# Band gap, effective hole mass and effective electron mass of crystals that contain gallium

The table lists 8 crystals that contain gallium with their band gap, effective hole mass and effective electron mass. All values come from PBEsol calculations run in VASP 6.6.1. The atoms were not relaxed in these runs. That step had been done before, with LDA.

<table>
<tr><th>crystal</th><th>structure</th><th>band gap (eV)</th><th>hole mass (mₑ)</th><th>electron mass (mₑ)</th></tr>
<tr><td>AlGaInAs3</td><td>P3m1</td><td>0.31</td><td>0.08</td><td>0.036</td></tr>
<tr><td>AlGa4In3As8</td><td>Pm</td><td>0.31</td><td>0.06</td><td>0.026</td></tr>
<tr><td>Al3Ga2In3As8</td><td>Pm</td><td>0.70</td><td>0.12</td><td>0.056</td></tr>
<tr><td>YSc2Ga2N5</td><td>Imm2</td><td>0.74</td><td>0.43</td><td>0.292</td></tr>
<tr><td>AlGaAg2Te4</td><td>I-4</td><td>0.77</td><td>0.17</td><td>0.079</td></tr>
<tr><td>Al4GaIn3As8</td><td>Amm2</td><td>0.90</td><td>0.14</td><td>0.073</td></tr>
<tr><td>Ga4AsP3</td><td>Amm2</td><td>1.20</td><td>0.19</td><td>0.335</td></tr>
<tr><td>Al2GaP3</td><td>P3m1</td><td>1.38</td><td>0.29</td><td>0.328</td></tr>
</table>

- Look at the 4 crystals that contain indium. On average their band gap is 0.55 eV. For the rest it is 1.02 eV.
- The effective electron mass and the band gap tend to move together. A larger effective electron mass usually comes with a larger band gap. There can be exceptions.
- Compare YSc2Ga2N5 with Al4GaIn3As8. The effective electron mass is 0.292 mₑ for YSc2Ga2N5 and 0.073 mₑ for Al4GaIn3As8. The band gap is 0.74 eV for YSc2Ga2N5 and 0.90 eV for Al4GaIn3As8. So here the trend breaks, since the band gap of YSc2Ga2N5 is smaller.